# Table of computed ionisation energy, electron affinity and band gap for single layers that contain selenium

The table lists the ionisation energy, electron affinity and band gap of 7 single layers that contain selenium. We calculate all values with PBE in GPAW. A preceding relaxation with LDA provides the crystal structures used here.

```
crystal,ionisation energy (eV),electron affinity (eV),band gap (eV)
Sn2TeSe,3.79,3.4,0.392
Sn4TeSe2S,3.84,3.4,0.429
Sn8Te3Se4S,3.86,3.4,0.503
Cd2SeS,5.11,4.6,0.491
PtSnSe4,5.39,4.6,0.832
BiSbTeSe2,5.52,4.6,0.907
PtSeS,5.85,4.4,1.494
```

The ionisation energy and the band gap follow a common trend: where the ionisation energy is higher, the band gap is usually larger too. Compared with Sn8Te3Se4S, Cd2SeS has a higher ionisation energy (5.11 eV against 3.86 eV), yet a smaller band gap (0.491 eV against 0.503 eV), contrary to the trend.